# Calculated band gap and ionisation energy for films with (100) faces

Each row below is one of 9 films with (100) faces, with its band gap and ionisation energy as calculated by GPAW 26.7.0 with local orbitals using PBE.

```
crystal          crystal structure             film  band gap (eV)  ionisation energy (eV)
BaS2(100)                     Cmmm            8.6 Å           0.95                   3.368
Ge3Sn(100)                  Pmn2_1  8.4 Å, H-capped           1.19                   4.612
In2Se3(100)                   Imm2            6.2 Å           1.48                   5.447
LiBeP(100)                  P4/nmm            9.0 Å           1.62                   4.336
LiAg3Cl4(100)                 C2/m            6.4 Å           2.05                   5.861
Li3AgBrCl3(100)               I4mm            7.8 Å           2.71                   5.710
ZrO2(100)                 P4_2/nmc            3.6 Å           3.43                   6.370
Cs2CdCl4(100)               I4/mmm            5.4 Å           3.54                   6.148
SiO2(100)                   rutile           19.0 Å           4.34                   8.157
```

Looking at band gap and ionisation energy side by side, most crystals with a larger band gap also show a higher ionisation energy. An example that goes the other way: the band gap of LiBeP(100) (1.62 eV) is larger than that of Ge3Sn(100) (1.19 eV), and still LiBeP(100) has a lower ionisation energy, 4.336 eV compared with 4.612 eV. The highest ionisation energy in this set belongs to SiO2(100) (8.157 eV). The lowest belongs to BaS2(100) (3.368 eV).